I calculated the lattice parameter a, heat capacity at 300 K, density and elastic constant C44 of 18 crystals with the antifluorite structure with PET-OMAD-S, using UPET 0.3.1, and collected the results in the table below.

| crystal | a (Å) | isobaric heat capacity at 300 K (J/(K·mol of atoms)) | density (g/cm³) | C44 (GPa) |
|---|---|---|---|---|
| Be2C | 4.315 | 12.9 | 2.5 | 189 |
| Ru2P | 5.481 | 22.5 | 9.4 | 29 |
| Li2S | 5.652 | 21.5 | 1.7 | 32 |
| Al2Pt | 5.895 | 22.9 | 8.1 | 53 |
| Ga2Pd | 5.900 | 24.5 | 8.0 | 27 |
| Ga2Pt | 5.919 | 24.5 | 10.7 | 37 |
| Li2Se | 5.947 | 22.5 | 2.9 | 25 |
| K2O | 6.332 | 25.5 | 2.5 | 8 |
| Na2S | 6.507 | 24.7 | 1.9 | 15 |
| Mg2Sn | 6.738 | 24.2 | 3.6 | 25 |
| Ca2Si | 7.085 | 24.1 | 2.0 | 19 |
| Ca2Ge | 7.112 | 24.7 | 2.8 | 14 |
| K2S | 7.334 | 25.2 | 1.9 | 10 |
| Ca2Pb | 7.527 | 26.0 | 4.5 | 12 |
| K2Se | 7.612 | 25.4 | 2.4 | 7 |
| Rb2S | 7.673 | 25.5 | 3.0 | 6 |
| Rb2Se | 7.951 | 25.2 | 3.3 | 4 |
| Rb2Te | 8.430 | 26.0 | 3.3 | 6 |

I see a tendency for crystals with a larger lattice parameter a to have a lower elastic constant C44, with some exceptions. Ca2Si has a larger lattice parameter a than K2O (7.085 Å against 6.332 Å), yet its elastic constant C44 is higher (19 GPa against 8 GPa). Al2Pt and Ru2P also go against the tendency. Al2Pt has the larger lattice parameter a (5.895 Å against 5.481 Å), yet its elastic constant C44 of 53 GPa is higher than that of Ru2P, which is 29 GPa.